## Calculated mean nearest-neighbour distances of crystals of space group C2

This section turns to 11 crystals of space group C2, whose mean nearest-neighbour distances were computed with r2SCAN as implemented in VASP and are listed in the table that follows. The mean atomic mass listed in the table is not a result of the calculations but follows directly from the chemical formula.

| crystal | mean atomic mass (u) | mean nearest-neighbour distance (Å) |
|---|---|---|
| CdGe2SnO7 | 44 | 1.82 |
| Cu5Ag3O4 | 59 | 1.90 |
| AlIn3As2N2 | 69 | 2.16 |
| Al3GaAg4S8 | 52 | 2.33 |
| Si5Ge7 | 54 | 2.41 |
| TiMoSi2Ge2 | 58 | 2.54 |
| Ta2SiGe3 | 101 | 2.58 |
| Ti2CuW3 | 118 | 2.62 |
| ZrHfTi2Si4Ge4 | 64 | 2.63 |
| ZrHfSi2Ge2 | 79 | 2.68 |
| Al2GaIn3Sb4As2 | 92 | 2.75 |

Within this set, Al2GaIn3Sb4As2 has the largest mean nearest-neighbour distance, at 2.75 Å, whereas CdGe2SnO7 has the smallest mean nearest-neighbour distance, at 1.82 Å. In most cases, a crystal whose mean atomic mass is higher than that of another also has the larger mean nearest-neighbour distance of the two, though some pairs depart from this pattern. AlIn3As2N2 runs against this tendency: its mean atomic mass of 69 u is higher than that of TiMoSi2Ge2 (58 u), yet its mean nearest-neighbour distance, 2.16 Å, is smaller than the 2.54 Å found for TiMoSi2Ge2. Another case runs against the trend. Although the mean atomic mass of Cu5Ag3O4 is higher than that of Al3GaAg4S8 (59 u versus 52 u), the mean nearest-neighbour distance of Cu5Ag3O4 is smaller, at 1.90 Å compared with 2.33 Å. Cu5Ag3O4 and TiMoSi2Ge2 have nearly the same mean atomic mass, 59 u and 58 u, yet their values of mean nearest-neighbour distance differ clearly, at 1.90 Å and 2.54 Å.